This table holds formation energy, volume per atom and density for 20 crystals that contain antimony. The calculations used PBE+D3(BJ) as implemented in VASP.

```
crystal       structure  formation energy (eV/atom)  volume per atom (Å³)  density (g/cm³)
CuSbCl4            C2/m                       −0.69                 24.74            3.659
GaSbS3             C2/m                       −0.46                 22.81            4.189
Bi3SbS6             R3m                       −0.43                 24.99            6.254
Sb4SeS5              Cm                       −0.33                 24.06            5.012
Bi2Sb2Te3S3        C2/m                       −0.26                 28.90            6.552
FeSbS4               Cm                       −0.25                 19.01            4.452
BiSb3Te2Se4          Pm                       −0.22                 28.48            6.678
Bi5SbTe9             Cm                       −0.21                 33.34            7.686
Bi4Sb2Te5Se        P3m1                       −0.20                 32.04            7.758
Sb4Te3Se3            Pm                       −0.18                 28.89            6.361
Sb2TeSe            P3m1                       −0.16                 28.97            6.451
NbSbTe4           P-6m2                       −0.16                 27.41            7.321
BiSb3Te6           R-3m                       −0.15                 31.96            6.961
Sb5AsTe3Se3        P3m1                       −0.13                 28.02            6.438
GaInSbAs           P3m1                       −0.08                 28.80            5.494
Sb2As2Te3Se3         Pm                       −0.08                 27.57            6.102
Ga3InSb4           P3m1                       −0.06                 30.36            5.545
MgSnSb2             R3m                       −0.03                 34.12            4.703
Al4B4Sb3AsN4      P-6m2                        0.23                 17.00            3.952
B7SbP8             Pmm2                        0.31                 16.05            2.879
```

Crystals with a larger volume per atom mostly have a higher density as well. The trend fails for MgSnSb2 and NbSbTe4. MgSnSb2 has the larger volume per atom of the two, 34.12 Å³ against 27.41 Å³. Still, its density is lower, at 4.703 g/cm³ against 7.321 g/cm³. To get the density in g/cm³, take the mean atomic mass in u, divide by the volume per atom in Å³, and multiply by 1.6605. Compare CuSbCl4 and Bi3SbS6. Their volume per atom is almost the same, 24.74 Å³ and 24.99 Å³, but the density differs: 3.659 g/cm³ against 6.254 g/cm³. Bi4Sb2Te5Se has the highest density, at 7.758 g/cm³. B7SbP8 has the lowest density, at 2.879 g/cm³.

Not all of these crystals may be possible to make. Some are known only from calculations.